Calculated values of mean nearest-neighbour distance, electron affinity, minimum direct gap and surface energy for films that contain germanium

Calculations with PBEsol in the unnamed code supply the mean nearest-neighbour distance, electron affinity, minimum direct gap and surface energy of 12 films that contain germanium, and the table collects the results.

```
crystal          crystal structure    film  mean nearest-neighbour distance (Å)  electron affinity (eV)  minimum direct gap (eV)  surface energy (J/m²)
MgAg2GeTe4(100)              I-42m   6.3 Å                                 2.64                     4.0                    1.399                  0.204
Cu2GeTeS2(100)                Imm2   7.8 Å                                 2.28                     4.8                    0.186                  0.386
Ge3Pb(11-20)                  P3m1   4.2 Å                                 2.54                     4.3                    0.591                  0.580
GeSn3C2(11-20)                P3m1   3.7 Å                                 2.17                     4.2                    0.694                  0.751
Ti2GeSnO8(001)                Immm   9.8 Å                                 1.89                     5.8                    1.378                  0.773
SiGeO4(110)                 I4_1md   6.5 Å                                 1.76                     5.5                    3.032                  1.101
ZnGeO3(100)                   Pnma  10.1 Å                                 1.88                     5.2                    1.562                  1.115
Al2Ga2GeO8(001)               C2/m   7.6 Å                                 1.82                     5.4                    1.348                  1.388
CdGeN2(010)                 Pna2_1  10.3 Å                                 1.92                     4.8                    1.162                  1.562
SiGeN2O(100)                  P2_1   4.8 Å                                 1.66                     4.2                    2.860                  1.695
GeN2(001)                     Pa-3   9.4 Å                                 1.61                     3.9                    1.691                  1.818
Ge3N4(0001)                 P6_3/m   6.2 Å                                 1.78                     5.0                    1.226                  2.072
```

Crystals with a larger minimum direct gap tend to have a smaller mean nearest-neighbour distance, although this is a tendency rather than a strict rule. MgAg2GeTe4(100) and CdGeN2(010) run against this tendency. MgAg2GeTe4(100) has the larger minimum direct gap (1.399 eV against 1.162 eV), while its mean nearest-neighbour distance of 2.64 Å is larger than the 1.92 Å of CdGeN2(010).